### Crystals that contain sulfur: minimum direct gap and bulk modulus

The table below lists the minimum direct gap and bulk modulus of 12 crystals that contain sulfur, calculated with PBEsol in VASP 6.6.1. Some of the crystals here exist only on paper, and calculations of this kind cannot show whether all of them can be made.

```
crystal,structure,minimum direct gap (eV),bulk modulus (GPa)
Pb3SeS2,Immm,0.170,57.78
Cu2SiSeS2,Imm2,0.343,87.20
AlCuS2,Pmn2_1,0.437,82.66
MgSnSeS,R3m,0.569,63.34
Mg4Ta2S9,P-3c1,0.992,74.60
Ga2CdS4,spinel,1.632,82.06
NaLiS2,C2/m,1.643,29.59
MgZn2CdS4,I-42m,2.003,68.47
Mg4CdSe4S,Imm2,2.049,50.58
CsLuS2,R-3m,2.550,47.62
CaAl2S4,I-4,3.853,32.73
PbSO4,Pmn2_1,4.155,45.69
```

Among these crystals, PbSO4 has the largest minimum direct gap, at 4.155 eV, and Pb3SeS2 the smallest, at 0.170 eV. Where the minimum direct gap is larger, the bulk modulus is mostly lower.

For Ga2CdS4 (minimum direct gap 1.632 eV, bulk modulus 82.06 GPa) and Pb3SeS2 (minimum direct gap 0.170 eV, bulk modulus 57.78 GPa), the tendency fails: the larger minimum direct gap belongs to Ga2CdS4, yet its bulk modulus is higher. With minimum direct gaps of 1.632 eV and 1.643 eV, Ga2CdS4 and NaLiS2 are almost alike in this respect, yet their bulk moduli of 82.06 GPa and 29.59 GPa are clearly apart.